# Computed distance to the site's neighbours and change in volume per atom for point defects in crystals that contain tin

The table that follows reports the distance to the site's neighbours and change in volume per atom of 19 point defects in crystals that contain tin, each calculated with MACE-MPA-0 in MACE 0.3.16.

| crystal | crystal structure | defect | mean distance to neighbours (Å) | change in volume (%) |
|---|---|---|---|---|
| GeSn2C | R3m | 25% P | 2.56 | −1.33 |
| BaSn5 | P6/mmm | 3.33% Ge | 2.98 | −0.65 |
| Cu2ZnSnS4 | I-4 | Nb-doped, cell of 32 atoms | 2.35 | −0.62 |
| Si7SnC8 | Pm | 6.25% N | 1.95 | −0.57 |
| Cu2ZnSnSe4 | I-42m | Mg-doped, cell of 40 atoms | 2.58 | −0.54 |
| BaSnO3 | cubic perovskite | 25% K | 3.01 | −0.32 |
| Si5Sn3 | R3m | 16.7% Sb, +1.6% biaxial strain in the (0001) plane | 2.70 | 0.05 |
| SiGe5Sn2 | P3m1 | 12.5% In | 2.60 | 0.13 |
| Si5Ge3Sn6 | Cm | 8.33% Sb | 2.78 | 0.13 |
| Ge2SnN4 | Cc | 25% Fe | 1.92 | 0.25 |
| SnSiO4 | Cmmm | 6.25% N | 2.02 | 0.37 |
| HfSnPb2O6 | Amm2 | 8.33% N | 2.06 | 0.58 |
| Ge7Sn | Amm2 | Tl-doped, cell of 32 atoms | 2.64 | 0.62 |
| Sn3N4 | Fd-3m | 6.25% O | 2.26 | 0.82 |
| Si2Ge3Sn | Cm | Sb-doped, cell of 36 atoms | 2.63 | 1.30 |
| Si4SnC5 | R3m | Sb-doped, cell of 70 atoms | 2.13 | 1.47 |
| Si5Ge6Sn | P-4m2 | 20% Al | 2.50 | 2.17 |
| CdSnO3 | Pnma | 8.33% Se | 2.55 | 7.78 |
| Zn2Sn3O8 | P6_3mc | Bi-doped, cell of 26 atoms | 2.44 | 9.80 |

The largest distance to the site's neighbours in the table belongs to BaSnO3 with 25% K (3.01 Å), and the smallest belongs to Ge2SnN4 with 25% Fe (1.92 Å). Sorting the crystals by change in volume per atom brings no visible order to their distance to the site's neighbours. Averaged over the 3 crystals that contain carbon, the distance to the site's neighbours is 2.21 Å, compared with 2.50 Å for the remaining ones.